The Fermi velocity and density of states near the Fermi level of crystals of space group Amm2 as calculated

The table below lists the Fermi velocity and density of states near the Fermi level of 9 crystals of space group Amm2, as I calculated them with WC in FLEUR. The crystal structures come from an earlier relaxation with PBEsol. The mean atomic mass in the table is not a calculated result. It follows from the formula.

| crystal | mean Fermi velocity (×10⁵ m/s) | DOS within 0.2 eV of the Fermi level (states/eV per atom) | mean atomic mass (u) |
|---|---|---|---|
| CuAu | 11.546 | 0.26 | 130 |
| Gd2SiGe | 3.234 | 0.69 | 104 |
| La2SiGe | 3.080 | 0.89 | 95 |
| HfTiGe2 | 4.075 | 0.44 | 93 |
| Ca2GaPb | 4.358 | 0.33 | 89 |
| CdCu | 12.220 | 0.32 | 88 |
| Y2SiGe | 4.478 | 0.50 | 70 |
| Ca2GaSn | 4.359 | 0.32 | 67 |
| Sc2SiGe | 4.315 | 0.51 | 48 |

No crystal here has a Fermi velocity above that of CdCu (12.220 ×10⁵ m/s) or below that of La2SiGe (3.080 ×10⁵ m/s). I find that a higher Fermi velocity usually goes with a lower density of states near the Fermi level here. One deviation concerns Y2SiGe and Ca2GaPb: with 4.478 ×10⁵ m/s against 4.358 ×10⁵ m/s, Y2SiGe has the higher Fermi velocity, yet its density of states near the Fermi level, 0.50 states/eV per atom, is higher than the 0.33 states/eV per atom of Ca2GaPb.